## Point defects in crystals that contain ruthenium: calculated defect formation energy, maximum shift of a host atom and outward shift of the neighbours

The defect formation energy, maximum shift of a host atom and outward shift of the neighbours of 10 point defects in crystals that contain ruthenium were calculated with PBE in VASP, and the results are collected in the following table.

```
crystal      crystal structure                                              defect  defect formation energy (eV)  max. shift of a host atom (Å)  mean outward shift of neighbours (Å)
RuP2                      Pnnm                         P vacancy, cell of 23 atoms                         2.375                            0.3                                 0.176
IrRuMo2O8                 Cmmm                        Mo vacancy, cell of 23 atoms                         3.572                            0.4                                 0.145
TiNbRu2                 P4/mmm                 Ru-on-Ti antisite, cell of 32 atoms                         2.645                            0.1                                 0.106
PdRuSi4                   R-3m          Si vacancy (4-fold site), cell of 23 atoms                         0.974                            0.5                                 0.008
RuP4                       P-1           P vacancy (site 6 of 6), cell of 29 atoms                         3.367                            0.3                                 0.001
Al2CuRu                 P4/mmm                 Ru-on-Cu antisite, cell of 32 atoms                        -1.126                            0.1                                -0.019
Ti2Al2RhRu3              I-4m2                 Ru-on-Rh antisite, cell of 32 atoms                         0.820                            0.0                                -0.020
Na4PtRuSb4                C2/m  Pt-on-Na antisite (15-fold site), cell of 30 atoms                         0.479                            1.0                                -0.034
RuSi                     P2_13                        Ru vacancy, cell of 31 atoms                         0.311                            0.2                                -0.069
AlCuRu                    Fmmm                        Cu vacancy, cell of 23 atoms                         0.578                            0.2                                -0.083
```

As a rule, though not without exceptions, a higher defect formation energy goes together with a larger outward shift of the neighbours in this table. One exception is the Cu vacancy in AlCuRu compared with the Ru-on-Cu antisite in Al2CuRu. Its defect formation energy of 0.578 eV exceeds the -1.126 eV of the Ru-on-Cu antisite in Al2CuRu, while its outward shift of the neighbours of -0.083 Å is smaller than the -0.019 Å of the Ru-on-Cu antisite in Al2CuRu. The defect formation energy ranges from -1.126 eV for the Ru-on-Cu antisite in Al2CuRu up to 3.572 eV for the Mo vacancy in IrRuMo2O8.